Table of Young's modulus, mean nearest-neighbour distance and elastic constant C44 for crystals that contain rhodium

The Young's modulus, mean nearest-neighbour distance and elastic constant C44 of 18 crystals that contain rhodium are given below. These values come from calculations with MACE-MPA-0 in MACE.

```
crystal        structure  Young's modulus (GPa)  mean nearest-neighbour distance (Å)  C44 (GPa)
Co2RhMo           P4/mmm                 341.08                               2.6165        166
TiCo3Rh3Mo         P-4m2                 298.87                               2.6194        138
Fe2CoRh          Heusler                 227.21                               2.5484        126
AlNiCuRh           F-43m                  86.12                               2.5475         97
HfAlCoRh            P4mm                 146.77                               2.6179         79
Al2Rh             P4/mmm                 174.25                               2.5437         59
CuRh             WC type                 194.86                               2.6477         58
Al3Rh         Cu3Au type                 132.12                               2.7285         58
PtRhSi      half-Heusler                 206.26                               2.4488         57
PtRh2                R32                 224.00                               2.7243         56
NbRh6Ge6          P6/mmm                 178.28                               2.5296         51
Sr3Rh2O7          I4/mmm                 136.13                               2.1460         47
Rh2Sb       antifluorite                 130.92                               2.6089         44
In3Rh2             P-3m1                 115.18                               2.7478         42
Cu6PtRh            P-6m2                 129.19                               2.6056         40
Li8RhO6           P6_3cm                  87.47                               1.9407         40
Na4RhO4             I4/m                  51.54                               2.0965         13
LaInRh2Pb           I4mm                  35.85                               2.8008         11
```

The mean nearest-neighbour distance ranges from 1.9407 Å for Li8RhO6 to 2.8008 Å for LaInRh2Pb. So LaInRh2Pb has the largest value, and Li8RhO6 has the smallest. Sorting by the mean nearest-neighbour distance does not put the elastic constant C44 in any clear order. The two quantities appear unrelated here. Two crystals can match in the mean nearest-neighbour distance and still differ in the elastic constant C44. For Co2RhMo and CuRh the mean nearest-neighbour distances are 2.6165 Å and 2.6477 Å. The elastic constants C44 are 166 GPa and 58 GPa.